**Crystals that contain aluminium, with calculated volume per atom and minimum direct gap**

Listed here are 12 crystals that contain aluminium together with their volume per atom and minimum direct gap. The values were computed with r2SCAN in VASP 6.6.1. Mean atomic masses follow from the formulas alone and are not part of the computed results.

| crystal | structure | mean atomic mass (u) | volume per atom (Å³) | minimum direct gap (eV) |
|---|---|---|---|---|
| AlIn2Sb3 | I-4m2 | 103.7 | 33.20 | 0.61 |
| AlInAs2 | P-4m2 | 72.9 | 25.48 | 1.20 |
| Al2GaAs3 | Imm2 | 58.1 | 22.84 | 1.99 |
| AlGaIn2S6 | P-6m2 | 51.9 | 20.88 | 0.77 |
| YAlInN3 | P3m1 | 45.5 | 11.85 | 2.40 |
| La2ScAlO6 | R-3 | 44.6 | 12.08 | 4.95 |
| Al3InN4 | Pm-3m | 31.5 | 9.59 | 4.07 |
| MgAl2SnO6 | R32 | 29.3 | 9.51 | 2.29 |
| Al4P3N | P-43m | 26.9 | 17.37 | 1.00 |
| Sc3Al2N5 | C2/m | 25.9 | 10.29 | 1.83 |
| KAlC2O6 | R-3 | 18.6 | 11.37 | 5.68 |
| AlB2N3 | P3m1 | 15.1 | 7.39 | 4.88 |

The volume per atom ranges from 7.39 Å³ for AlB2N3 to 33.20 Å³ for AlIn2Sb3. In general, the volume per atom is larger where the mean atomic mass is higher.

An exception is found in MgAl2SnO6 and KAlC2O6: the mean atomic mass of MgAl2SnO6 is higher (29.3 u against 18.6 u), but its volume per atom of 9.51 Å³ is smaller than the 11.37 Å³ of KAlC2O6. A further exception concerns YAlInN3 and Al4P3N. YAlInN3 has the higher mean atomic mass of the two (45.5 u against 26.9 u), yet its volume per atom is smaller than that of Al4P3N (11.85 Å³ against 17.37 Å³). The 5 crystals that contain nitrogen have a mean volume per atom of 11.30 Å³. The others have a mean of 19.34 Å³.